Calculated density and mean nearest-neighbour distance of crystals that contain antimony

The following table contains calculated values of the density and mean nearest-neighbour distance for 10 crystals that contain antimony. The calculations were performed in the unnamed plane-wave code with PBE. The values of mean atomic mass were taken from the formulas and are not outputs of the calculations.

| crystal | density (g/cm³) | mean atomic mass (u) | mean nearest-neighbour distance (Å) |
|---|---|---|---|
| Al6Sb2As3P (P3m1) | 4.6 | 55.1 | 2.6416 |
| Ga2In2Sb3N (R3m) | 5.4 | 93.5 | 2.5199 |
| AlInSbP (R3m) | 4.3 | 73.6 | 2.5091 |
| In6SbAs2P3 (Cm) | 5.9 | 87.8 | 2.6745 |
| Ga2In2SbP3 (R3m) | 4.7 | 73.0 | 2.4750 |
| InSb (zinc blende) | 5.4 | 118.3 | 2.8733 |
| Ag6BiSb (P-6m2) | 9.0 | 122.2 | 2.8298 |
| YNiSb (half-Heusler) | 6.9 | 89.8 | 2.7554 |
| AlBSb2 (P-4m2) | 4.9 | 70.3 | 2.4403 |
| Y2NiPtSb2 (P-4m2) | 8.2 | 112.5 | 2.7938 |

The highest density in the table belongs to Ag6BiSb (9.0 g/cm³). The lowest belongs to AlInSbP (4.3 g/cm³). The data indicate that mean atomic mass and density tend to increase together. A higher mean atomic mass is mostly accompanied by a higher density.

One exception is InSb, compared with YNiSb. Although the mean atomic mass of InSb is higher (118.3 u against 89.8 u), its density (5.4 g/cm³) is lower than that of YNiSb (6.9 g/cm³). InSb is less dense than YNiSb although its atoms are heavier. The reason is that they take up more room, with a volume per atom of 36.52 Å³ against 21.47 Å³. A further exception concerns AlInSbP and AlBSb2: AlInSbP has the higher mean atomic mass (73.6 u against 70.3 u), yet its density (4.3 g/cm³) is lower than that of AlBSb2 (4.9 g/cm³). Although the atoms of AlInSbP are heavier, its density is lower than that of AlBSb2. This follows from the larger volume per atom: 28.17 Å³ for AlInSbP and 23.97 Å³ for AlBSb2. Averaged over the 3 crystals that contain aluminium, the density is 4.6 g/cm³. For the others, the average is 6.5 g/cm³.